We calculated the formation energy and volume per atom of 9 crystals that contain iodine with r2SCAN+D3(BJ) in GPAW 26.7.0, and the table collects the results.

```
crystal,formation energy (eV/atom),volume per atom (Å³)
SnH9C3I (P2_1/m),-0.212,13.079
TaSbI (P-6m2),0.008,26.389
NbAlAs2I2 (P2/m),-0.275,26.594
CuI (zinc blende),-0.334,27.015
Bi2S2ICl (Pmn2_1),-0.752,28.313
Hg2ICl (I4mm),-0.619,31.754
HgI (I4/mmm),-0.513,35.681
RbGeI3 (cubic perovskite),-1.071,40.789
CsPbIBr2 (P4/mmm),-1.553,44.155
```

The volume per atom and the formation energy tend to move in opposite directions: a larger volume per atom usually means a lower formation energy. HgI and Bi2S2ICl go against this tendency: HgI has the larger volume per atom (35.681 Å³ against 28.313 Å³), yet its formation energy, -0.513 eV/atom, is higher than that of Bi2S2ICl, -0.752 eV/atom. CsPbIBr2 has the largest volume per atom in the table, 44.155 Å³, and SnH9C3I the smallest, 13.079 Å³.